Here I have collected minimum optical phonon frequency and Fermi velocity for 10 crystals of space group R3m. All values were calculated with PBEsol, using VASP.

```json
[
  {"crystal": "HgPbTeSe", "min. optical phonon at Γ (cm⁻¹)": 13.33, "mean Fermi velocity (×10⁵ m/s)": 6.030},
  {"crystal": "CdSnSbP", "min. optical phonon at Γ (cm⁻¹)": 40.32, "mean Fermi velocity (×10⁵ m/s)": 4.226},
  {"crystal": "CdSnAsP", "min. optical phonon at Γ (cm⁻¹)": 41.18, "mean Fermi velocity (×10⁵ m/s)": 3.769},
  {"crystal": "CuGeAsTe", "min. optical phonon at Γ (cm⁻¹)": 44.79, "mean Fermi velocity (×10⁵ m/s)": 4.585},
  {"crystal": "HgPbTeS", "min. optical phonon at Γ (cm⁻¹)": 53.48, "mean Fermi velocity (×10⁵ m/s)": 4.973},
  {"crystal": "WMoSi", "min. optical phonon at Γ (cm⁻¹)": 54.22, "mean Fermi velocity (×10⁵ m/s)": 3.879},
  {"crystal": "InBAsP", "min. optical phonon at Γ (cm⁻¹)": 69.06, "mean Fermi velocity (×10⁵ m/s)": 7.341},
  {"crystal": "TaMoN", "min. optical phonon at Γ (cm⁻¹)": 108.65, "mean Fermi velocity (×10⁵ m/s)": 4.041},
  {"crystal": "MgCuO2", "min. optical phonon at Γ (cm⁻¹)": 111.14, "mean Fermi velocity (×10⁵ m/s)": 1.911},
  {"crystal": "HfTiSiC", "min. optical phonon at Γ (cm⁻¹)": 166.51, "mean Fermi velocity (×10⁵ m/s)": 4.836}
]
```

There is no clear link between minimum optical phonon frequency and Fermi velocity in this set. Of all entries, InBAsP shows the highest Fermi velocity (7.341 ×10⁵ m/s) and MgCuO2 the lowest (1.911 ×10⁵ m/s).

The calculations do not establish that each of these crystals can be made. Some of them are, for now, only on paper.